Point defects in crystals that contain chlorine: defect formation energy and maximum gap near the Fermi level

All values in the following table come from r2SCAN calculations in GPAW and give the defect formation energy and maximum gap near the Fermi level of 9 point defects in crystals that contain chlorine.

```
crystal,crystal structure,defect,defect formation energy (eV),max. gap near the Fermi level (eV)
PbCl2,fluorite,"Cl vacancy, cell of 23 atoms",3.64,2.959
YH2Cl,P6/mmm,"Y interstitial, cell of 33 atoms",0.99,0.621
Ba2TlPCl2,P-6m2,"Tl-on-Ba antisite, cell of 24 atoms",2.12,0.398
CsRbICl,P4mm,"Cl-on-I antisite, cell of 32 atoms",-0.81,4.581
Na3BrCl2,I4/mmm,"Cl vacancy, cell of 29 atoms",4.95,3.948
Cs2TeCl6,Fm-3m,"Te-on-Cl antisite, cell of 36 atoms",2.89,1.823
Na6BrClO2,Fm-3m,"Br-on-Cl antisite, cell of 40 atoms",0.22,2.636
Cu3TeS3Cl,R3m,"Cu vacancy, cell of 31 atoms",0.64,1.096
CsSrCl3,Cmcm,"Cl vacancy (4-fold site), cell of 29 atoms",4.85,4.347
```

In this table the maximum gap near the Fermi level and the defect formation energy show no clear relation to each other.

These energies describe neutral defects, where atoms are exchanged with the pure elements.